The table below holds 16 crystals of space group Pmma. Its columns give the volume per atom and density. The values come from calculations with PBE in VASP. Note the difference in origin: the mean atomic mass is set by the formula, while the other values are calculated.

| crystal | volume per atom (Å³) | mean atomic mass (u) | density (g/cm³) |
|---|---|---|---|
| SnO | 18.30 | 67.4 | 6.11 |
| BeTl | 21.20 | 106.7 | 8.36 |
| Te | 36.13 | 127.6 | 5.86 |
| BeH2 | 11.14 | 3.7 | 0.55 |
| NbRh | 15.94 | 97.9 | 10.20 |
| GaAs | 19.28 | 72.3 | 6.23 |
| KZr | 39.16 | 65.2 | 2.76 |
| TiAl | 16.27 | 37.4 | 3.82 |
| KNa | 53.77 | 31.0 | 0.96 |
| ReW | 15.58 | 185.0 | 19.72 |
| CaHf | 29.06 | 109.3 | 6.25 |
| GaMo | 15.32 | 82.8 | 8.98 |
| NaF | 12.85 | 21.0 | 2.71 |
| NaY | 33.66 | 55.9 | 2.76 |
| MgNb2O4 | 11.25 | 39.2 | 5.78 |
| Ti2TeS | 22.56 | 63.8 | 4.70 |

The range of the density runs from 0.55 g/cm³ for BeH2 to 19.72 g/cm³ for ReW. The density and the mean atomic mass tend to go together. A higher density mostly comes with a higher mean atomic mass.

Compare GaMo with Te. The density of GaMo is higher, 8.98 g/cm³ against 5.86 g/cm³. But the mean atomic mass of GaMo is lower, 82.8 u against 127.6 u. Density is mean atomic mass divided by volume per atom. Te has the heavier atoms. But its volume per atom is 36.13 Å³, compared with 15.32 Å³ for GaMo. That larger volume makes Te the less dense crystal. For Te and MgNb2O4, the density nearly matches, at 5.86 g/cm³ and 5.78 g/cm³. The mean atomic mass clearly does not, at 127.6 u and 39.2 u.